## Values of surface energy and mean nearest-neighbour distance in films with (11-20) faces that contain nitrogen

Below are calculated surface energy and mean nearest-neighbour distance for 13 films with (11-20) faces that contain nitrogen. The values come from PET-OMAD-S calculations run in UPET.

```
crystal          crystal structure   film  surface energy (J/m²)  mean nearest-neighbour distance (Å)
NbVN2(11-20)                  P3m1  9.3 Å                   1.41                                1.897
ScGaN2(11-20)                 P3m1  6.7 Å                   1.42                                1.925
TaMoN2(11-20)                 P3m1  6.1 Å                   1.30                                1.968
Al2PN(11-20)                   R3m  5.2 Å                   0.90                                1.971
Hf2AgN3(11-20)                R-3m  6.5 Å                   1.73                                2.016
GaIn3N4(11-20)                 R3m  6.9 Å                   1.38                                2.021
InAlN2(11-20)                 R-3m  7.7 Å                   2.02                                2.045
HfTiTaN3(11-20)               P3m1  6.1 Å                   2.64                                2.058
InN(11-20)                wurtzite  5.3 Å                   1.46                                2.089
MoN(11-20)                 WC type  8.5 Å                   2.08                                2.096
HfWCN(11-20)                  P3m1  7.4 Å                   2.90                                2.102
HfWN2(11-20)                 P-6m2  8.7 Å                   2.40                                2.108
NbN(11-20)               NiAs type  8.9 Å                   2.53                                2.116
```

A higher surface energy mostly goes with a larger mean nearest-neighbour distance. The trend does not hold for NbVN2(11-20) compared with Al2PN(11-20). With a surface energy of 1.41 J/m² against 0.90 J/m², NbVN2(11-20) still has the smaller mean nearest-neighbour distance, 1.897 Å against 1.971 Å.